For 9 point defects in crystals that contain nitrogen, the change in volume per atom and distance to the site's neighbours come from calculations with PET-OMat-S in UPET 0.3.1. The table collects them.

```
crystal     crystal structure                      defect  change in volume (%)  mean distance to neighbours (Å)
Ca2N                     R-3m                     8.33% C                   3.9                             2.48
Si3N4                   Fd-3m  Al-doped, cell of 28 atoms                   2.2                             1.88
MgSiN2                    R3m                     12.5% C                   1.7                             1.73
Sc2GaInN4                P2/m  Sn-doped, cell of 32 atoms                   1.7                             2.26
Si2GeSn3N8                 C2  Al-doped, cell of 28 atoms                   1.6                             1.88
ScAl5N6                    R3  Pb-doped, cell of 48 atoms                   1.1                             2.18
TaVWN3                    P-6                    16.7% Nb                   0.1                             2.16
NbWCN                    Pmma                      25% Mo                  -0.2                             2.22
Zr2N                   rutile                      25% Nb                  -3.7                             2.20
```

The change in volume per atom does not follow the distance to the site's neighbours in any clear way here. NbWCN with 25% Mo and Zr2N with 25% Nb have nearly the same distance to the site's neighbours, 2.22 Å and 2.20 Å. Their changes in volume per atom differ clearly, with -0.2 % against -3.7 %. The largest distance to the site's neighbours belongs to Ca2N with 8.33% C, at 2.48 Å. The smallest belongs to MgSiN2 with 12.5% C, at 1.73 Å.